The following table gives electron mean free path at 300 K, lattice parameter a, longitudinal speed of sound and phonon-limited resistivity at 300 K for 9 crystals with the fluorite structure. The values were obtained from r2SCAN calculations performed with the unnamed code.

\begin{tabular}{lrrrr}
\hline
crystal & electron mean free path at 300 K (nm) & a (Å) & longitudinal speed of sound (km/s) & resistivity from phonons at 300 K (μΩ cm) \\
\hline
NiSi2 & 14.3 & 5.3837 & 7.053 & 11.58 \\
LuH2 & 10.0 & 4.9929 & 4.498 & 14.02 \\
ZnIn2 & 11.3 & 6.5410 & 3.165 & 8.44 \\
PtSn2 & 14.2 & 6.4846 & 3.688 & 11.49 \\
ScH2 & 8.6 & 4.7630 & 8.348 & 14.90 \\
MoH2 & 2.8 & 4.3947 & 6.750 & 21.59 \\
LaH2 & 8.1 & 5.6660 & 4.694 & 21.68 \\
CoSi2 & 11.1 & 5.3148 & 7.691 & 8.94 \\
IrSn2 & 8.9 & 6.3685 & 4.013 & 14.99 \\
\hline
\end{tabular}

The highest longitudinal speed of sound in the table belongs to ScH2 (8.348 km/s). The lowest belongs to ZnIn2 (3.165 km/s). Crystals with a larger lattice parameter a tend to have a lower longitudinal speed of sound. The tendency does not hold for NiSi2 and LuH2. Although NiSi2 has a larger lattice parameter a (5.3837 Å, against 4.9929 Å for LuH2), its longitudinal speed of sound of 7.053 km/s is higher than the 4.498 km/s of LuH2.